**Outward shift of the neighbours and maximum shift of a host atom for point defects in crystals that contain phosphorus**

Below are 11 point defects in crystals that contain phosphorus with their outward shift of the neighbours and maximum shift of a host atom. All values come from GFN1-xTB calculations run in tblite.

| crystal | crystal structure | defect | mean outward shift of neighbours (Å) | max. shift of a host atom (Å) |
|---|---|---|---|---|
| Al2InAuP4 | Pmm2 | P vacancy (next to 2 Al and 2 Au), cell of 31 atoms | 0.5 | 0.61 |
| B2PN | P3m1 | P-on-B antisite (3-fold site), cell of 36 atoms | 0.4 | 0.37 |
| AlGaInP3 | Imm2 | P vacancy (next to 2 Al and 2 Ga), cell of 29 atoms | 0.1 | 0.65 |
| Al6SbAsP4 | Cm | P-on-Al antisite (site 2 of 6), cell of 36 atoms | 0.1 | 0.37 |
| GaIn4AsP4 | R3m | As-on-P antisite (site 1 of 4), cell of 30 atoms | 0.0 | 0.06 |
| Al5Ga3AsP7 | R3m | Ga vacancy (site 2 of 3), cell of 47 atoms | 0.0 | 0.10 |
| Al2InAs2P | P3m1 | P-on-As antisite (next to 4 Al), cell of 54 atoms | −0.1 | 0.08 |
| Al2In2As3P | R3m | P-on-Al antisite (next to 1 As and 3 P), cell of 32 atoms | −0.1 | 0.71 |
| In3As2P | P3m1 | As-on-In antisite (next to 3 As and 1 P), cell of 24 atoms | −0.2 | 0.58 |
| In3AsP2 | Imm2 | P-on-In antisite (next to 1 As and 3 P), cell of 30 atoms | −0.2 | 0.43 |
| GaIn3AsP3 | R3m | As vacancy, cell of 31 atoms | −0.5 | 0.53 |

At the two ends of the maximum shift of a host atom range are the P-on-Al antisite in Al2In2As3P, with 0.71 Å, and the As-on-P antisite in GaIn4AsP4, with 0.06 Å. In this set, the outward shift of the neighbours does not follow the maximum shift of a host atom in any clear way.